**Density and mean nearest-neighbour distance for a set of crystals that contain boron**

For 9 crystals that contain boron, we collect here the density and mean nearest-neighbour distance as obtained from r2SCAN+D4 calculations carried out in VASP 6.6.1. The mean atomic mass simply reflects the formula of each crystal and is not a calculated result.

| crystal | structure | mean atomic mass (u) | density (g/cm³) | mean nearest-neighbour distance (Å) |
|---|---|---|---|---|
| BAs | zinc blende | 43 | 5.249 | 2.0652 |
| InB2PN2 | P3m1 | 33 | 5.317 | 1.7877 |
| B2AsN | P-4m2 | 28 | 4.837 | 1.7780 |
| InB3N4 | P-43m | 25 | 5.261 | 1.7074 |
| BP | zinc blende | 21 | 3.013 | 1.9555 |
| B6As | R-3m | 20 | 3.621 | 1.7801 |
| GaB7N8 | Imm2 | 16 | 2.734 | 1.4769 |
| B6P | R-3m | 14 | 2.629 | 1.7601 |
| BN | zinc blende | 12 | 3.514 | 1.5616 |

In terms of mean nearest-neighbour distance, the table spans from GaB7N8, at 1.4769 Å, up to BAs, at 2.0652 Å. Crystals with a higher mean atomic mass tend to have a larger mean nearest-neighbour distance as well. Among the departures from this tendency is B2AsN. Its mean atomic mass of 28 u exceeds the 21 u of BP, whereas its mean nearest-neighbour distance (1.7780 Å) is smaller than the 1.9555 Å found for BP. When one element is replaced by the next down its group of the periodic table, the mean nearest-neighbour distance rises at each step: BN 1.5616 Å, BP 1.9555 Å, BAs 2.0652 Å.